# Computed elastic constant C12 and product of resistivity and mean free path of crystals that contain silver

The table covers 10 crystals that contain silver. Their elastic constant C12 and product of resistivity and mean free path were not measured but calculated, using PBEsol as implemented in VASP.

```json
[
  {"crystal": "AlCu2Ag", "structure": "Heusler", "C12 (GPa)": 137, "resistivity × mean free path (×10⁻¹⁶ Ω m²)": 7.6},
  {"crystal": "GaCuAg", "structure": "P3m1", "C12 (GPa)": 104, "resistivity × mean free path (×10⁻¹⁶ Ω m²)": 7.9},
  {"crystal": "AlCuAg", "structure": "P3m1", "C12 (GPa)": 97, "resistivity × mean free path (×10⁻¹⁶ Ω m²)": 9.1},
  {"crystal": "InCu4Ag", "structure": "F-43m", "C12 (GPa)": 109, "resistivity × mean free path (×10⁻¹⁶ Ω m²)": 9.1},
  {"crystal": "Ag2AuPd", "structure": "P-6m2", "C12 (GPa)": 134, "resistivity × mean free path (×10⁻¹⁶ Ω m²)": 9.6},
  {"crystal": "LiAg2Ge", "structure": "Heusler", "C12 (GPa)": 75, "resistivity × mean free path (×10⁻¹⁶ Ω m²)": 11.6},
  {"crystal": "AgPdSnSb", "structure": "P3m1", "C12 (GPa)": 86, "resistivity × mean free path (×10⁻¹⁶ Ω m²)": 11.7},
  {"crystal": "LuAg2", "structure": "I4/mmm", "C12 (GPa)": 91, "resistivity × mean free path (×10⁻¹⁶ Ω m²)": 15.6},
  {"crystal": "TiAlAg", "structure": "I4mm", "C12 (GPa)": 79, "resistivity × mean free path (×10⁻¹⁶ Ω m²)": 15.7},
  {"crystal": "Y3Zn2Ag", "structure": "P4/mmm", "C12 (GPa)": 57, "resistivity × mean free path (×10⁻¹⁶ Ω m²)": 17.5}
]
```

In most pairs of crystals, the one with the larger product of resistivity and mean free path had the lower elastic constant C12. An example that did not follow was Ag2AuPd against GaCuAg. The product of resistivity and mean free path was 9.6 ×10⁻¹⁶ Ω m² for Ag2AuPd and 7.9 ×10⁻¹⁶ Ω m² for GaCuAg, yet the elastic constant C12 of Ag2AuPd (134 GPa) was higher than that of GaCuAg (104 GPa). Of all entries, AlCu2Ag had the highest elastic constant C12, at 137 GPa, and Y3Zn2Ag the lowest, at 57 GPa.